### On the mean nearest-neighbour distance, minimum direct gap and interlayer binding energy of sheets that contain sulfur

The table lists the mean nearest-neighbour distance, minimum direct gap and interlayer binding energy of 6 sheets that contain sulfur, calculated with LDA in GPAW.

```
crystal                       form  mean nearest-neighbour distance (Å)  minimum direct gap (eV)  binding energy of the two layers (J/m²)
WS2      parallel, S over a hollow                               2.3840                     1.90                                    0.194
In2SeS         parallel, S over In                               2.5539                     1.24                                    0.165
ZrS2           parallel, S over Zr                               2.5281                     1.53                                    0.153
Ga2SeS         parallel, S over Ga                               2.3841                     1.80                                    0.144
HfSeS          parallel, Se over S                               2.5509                     1.34                                    0.100
SnS2         turned 180°, S over S                               2.5494                     1.63                                    0.062
```

The mean nearest-neighbour distance ranges from 2.3840 Å for WS2 to 2.5539 Å for In2SeS. As a tendency, the minimum direct gap is smaller in those crystals whose mean nearest-neighbour distance is larger. Compare SnS2 and ZrS2: the first has the larger mean nearest-neighbour distance, 2.5494 Å against 2.5281 Å, but its minimum direct gap is larger, 1.63 eV against 1.53 eV. For In2SeS and SnS2, the mean nearest-neighbour distance is almost the same (2.5539 Å and 2.5494 Å), while the minimum direct gap is 1.24 eV for the first and 1.63 eV for the second.